A table of minimum direct gap and maximum zone-centre phonon frequency without LO shift for crystals of space group R3c

Below you will find 7 crystals of space group R3c. Their minimum direct gap and maximum zone-centre phonon frequency without LO shift were calculated with r2SCAN, and the unnamed code was the program used.

```
crystal,minimum direct gap (eV),"max. phonon at Γ, no LO shift (cm⁻¹)"
BiFeO3,1.96,630
NaTaS3,1.34,476
KTaS3,1.00,491
Ag3SbS3,1.74,335
NaNbS3,1.32,463
CrBiO3,2.38,697
CaTiO3,3.31,831
```

Next, compare minimum direct gap and maximum zone-centre phonon frequency without LO shift. In this table, a larger minimum direct gap usually goes along with a higher maximum zone-centre phonon frequency without LO shift. Looking closely, Ag3SbS3 and KTaS3 do not fit the pattern. The minimum direct gap is 1.74 eV for Ag3SbS3 and 1.00 eV for KTaS3, while the maximum zone-centre phonon frequency without LO shift is 335 cm⁻¹ for Ag3SbS3 and 491 cm⁻¹ for KTaS3, so the maximum zone-centre phonon frequency without LO shift of Ag3SbS3 is lower. The highest maximum zone-centre phonon frequency without LO shift belongs to CaTiO3, at 831 cm⁻¹. At the other end sits Ag3SbS3, whose maximum zone-centre phonon frequency without LO shift of 335 cm⁻¹ is the lowest in the table. Of the crystals listed, 4 contain sulfur. Their mean maximum zone-centre phonon frequency without LO shift is 441 cm⁻¹, while the others have a mean of 719 cm⁻¹.